# Data set of outward shift of the neighbours and density of states near the Fermi level for point defects in crystals that contain sulfur

For 9 point defects in crystals that contain sulfur, the table reports the outward shift of the neighbours and density of states near the Fermi level. These are calculated values: VASP was used with rev-vdW-DF2 throughout.

```
crystal     crystal structure                                             defect  mean outward shift of neighbours (Å)  DOS within 0.4 eV of the Fermi level (states/eV per atom)
VMoSe2S2                P-6m2                Se-on-Mo antisite, cell of 24 atoms                                  0.12                                                        0.6
TaWSe3S                  P3m1   W-on-Se antisite (site 1 of 3), cell of 24 atoms                                 -0.17                                                        0.5
TaMoSeS3                 P3m1                Mo-on-Se antisite, cell of 24 atoms                                 -0.19                                                        0.5
Nb2Mo2Se7S               P3m1         Se vacancy (site 4 of 7), cell of 35 atoms                                  0.16                                                        0.4
ReMoSn2S8                Pmm2  Re-on-Sn antisite (site 1 of 2), cell of 24 atoms                                 -0.21                                                        0.3
PtSeS                   P-3m1                       Pt vacancy, cell of 23 atoms                                 -0.03                                                        0.2
Hf3Te3Se2S               P3m1                 Se-on-S antisite, cell of 36 atoms                                  0.04                                                        0.2
ZrWSeS3                  P3m1                 S-on-Se antisite, cell of 24 atoms                                 -0.08                                                        0.2
TiMo3S8                 P-6m2   Mo-on-S antisite (site 2 of 4), cell of 36 atoms                                  0.02                                                        0.2
```

The outward shift of the neighbours does not follow the density of states near the Fermi level in any clear way here. Of all crystals in the table, the Se vacancy in Nb2Mo2Se7S has the largest outward shift of the neighbours (0.16 Å) and the Re-on-Sn antisite in ReMoSn2S8 the smallest (-0.21 Å).